Table of maximum shift of a host atom, defect formation energy and outward shift of the neighbours for point defects in crystals that contain cerium

Below are 9 point defects in crystals that contain cerium. We calculated their maximum shift of a host atom, defect formation energy and outward shift of the neighbours with PBEsol, using the unnamed plane-wave code.

```
crystal    crystal structure                                               defect  max. shift of a host atom (Å)  defect formation energy (eV)  mean outward shift of neighbours (Å)
CeMn2Ge2              I4/mmm                  Ce-on-Mn antisite, cell of 25 atoms                           0.30                         2.130                                   0.3
Th2CeO6                 Immm  O vacancy (next to 2 Ce and 2 Th), cell of 35 atoms                           0.20                         4.478                                   0.1
Ce2ZrS6                P-3m1                  Ce-on-Zr antisite, cell of 36 atoms                           0.13                        -0.887                                   0.1
CeSO                    P3m1            S vacancy (site 3 of 3), cell of 35 atoms                           0.18                         1.985                                   0.1
CeAs               rock salt                         Ce vacancy, cell of 31 atoms                           0.04                         1.895                                   0.0
LaCe2O3                P-3m1           O vacancy (next to 6 Ce), cell of 23 atoms                           0.03                         6.974                                   0.0
CeGaNi2As               I4mm                         Ce vacancy, cell of 24 atoms                           0.22                         4.144                                   0.0
CeCo2Si2              I4/mmm                  Co-on-Ce antisite, cell of 25 atoms                           0.05                         3.629                                   0.0
CeYAg2Se4               C2/m                         Ce vacancy, cell of 31 atoms                           1.00                         3.137                                  -0.1
```

The maximum shift of a host atom does not tell you much about the outward shift of the neighbours here. We see no clear trend. The maximum shift of a host atom spans from 0.03 Å for the O vacancy in LaCe2O3 to 1.00 Å for the Ce vacancy in CeYAg2Se4. We treat neutral defects only. The energies assume exchange of atoms with the pure elements.